**Results: maximum gap near the Fermi level and change in volume per atom of point defects in crystals that contain indium**

The table below lists the maximum gap near the Fermi level and change in volume per atom of 15 point defects in crystals that contain indium, as calculated with r2SCAN+rVV10 in the unnamed plane-wave code.

```
crystal    crystal structure                                              defect  max. gap near the Fermi level (eV)  change in volume (%)
NbInO4                  P2/c                          Zn-doped, cell of 24 atoms                               3.731                -1.539
In2SiGeO7                 Cm                          Sb-doped, cell of 44 atoms                               2.772                 2.243
In2Si2O7               Fd-3m                          Zn-doped, cell of 44 atoms                               2.713                -0.758
In2O3                   R-3c                          Si-doped, cell of 30 atoms                               1.592                -2.672
InSe                     R3m                          Lu-doped, cell of 28 atoms                               0.948                 1.249
InS                     Pnnm                           I-doped, cell of 32 atoms                               0.852                 0.360
Ba2In2O5                Ima2                           P-doped, cell of 36 atoms                               0.771                 3.728
InO                   I4/mmm                                            5.56% Pb                               0.698                 2.082
InAgO2                  R-3m                          Pb-doped, cell of 28 atoms                               0.654                 2.420
AlIn3N4                P-43m                          Cd-doped, cell of 32 atoms                               0.525                 2.766
InP                 wurtzite                          Ir-doped, cell of 36 atoms                               0.360                -1.675
GaIn5N6                 P31m                          Pb-doped, cell of 36 atoms                               0.354                 1.247
InCuO2              P6_3/mmc  12.5% Sn, −3.6% biaxial strain in the (0001) plane                               0.332                 0.542
InN              zinc blende                                            12.5% Zr                               0.237                 1.051
CuInS2                 I-42d                          Cl-doped, cell of 32 atoms                               0.236                 2.050
```

Of the crystals listed, P-doped Ba2In2O5 has the largest change in volume per atom, 3.728 %, and Si-doped In2O3 has the smallest change in volume per atom, -2.672 %. For the crystals listed here, the change in volume per atom and the maximum gap near the Fermi level appear to be unrelated.